In VASP, we ran PBE+U calculations on 8 crystals that contain oxygen. The table holds the resulting volume per atom and formation energy.

```
crystal             volume per atom (Å³)  formation energy (eV/atom)
Sr2LuMn3O7 (Pmmm)                  13.61                       −2.67
Na2CoC2O6 (P-1)                    10.87                       −1.90
BaCrB3O7 (Cmme)                     9.83                       −2.89
Ba2SrMn6O15 (C2/m)                 12.16                       −2.18
Na2MnB2O6 (R-3)                    10.23                       −2.39
Ca3GdNiO6 (R-3c)                   12.87                       −2.84
HfMn9O20 (C2/m)                    10.08                       −1.98
Mn7SnO12 (R-3)                     10.73                       −1.90
```

If you sort the crystals by formation energy, the volume per atom column shows no clear pattern. With 13.61 Å³, the volume per atom of Sr2LuMn3O7 is the largest in this table. The volume per atom of BaCrB3O7, 9.83 Å³, is the smallest.